We calculated Debye temperature and mean nearest-neighbour distance for 10 crystals that contain cadmium. The method was PBE. The program was VASP. The results are listed below. The mean atomic mass is derived from the formula, not from the calculations.

| crystal | structure | elastic Debye temperature (K) | mean atomic mass (u) | mean nearest-neighbour distance (Å) |
|---|---|---|---|---|
| CdS2 | Pa-3 | 263.18 | 59 | 2.303 |
| Cd2SeS | R-3m | 259.55 | 84 | 2.794 |
| CdAg2Pb | Pmm2 | 106.14 | 134 | 3.013 |
| CdPbSe2 | R-3m | 189.83 | 119 | 2.944 |
| PrMg2Cd | Heusler | 213.80 | 75 | 3.175 |
| MgCdPCl | Pmm2 | 227.59 | 51 | 2.496 |
| Zn2CdHgS4 | P-42m | 249.56 | 72 | 2.425 |
| MgCd2HgSe4 | Pmm2 | 180.35 | 96 | 2.645 |
| Sr3CdF8 | Pm-3m | 322.71 | 44 | 2.459 |
| CdHg2S3 | P3m1 | 178.07 | 102 | 2.586 |

The Debye temperature ranges from 106.14 K for CdAg2Pb to 322.71 K for Sr3CdF8. The mean atomic masses mostly run against the Debye temperatures. A crystal with a higher Debye temperature usually has a lower mean atomic mass. Compare Cd2SeS with MgCdPCl. The Debye temperature of Cd2SeS, 259.55 K, is higher than the 227.59 K of MgCdPCl. The mean atomic mass of Cd2SeS, 84 u, is higher than the 51 u of MgCdPCl. This goes against the tendency.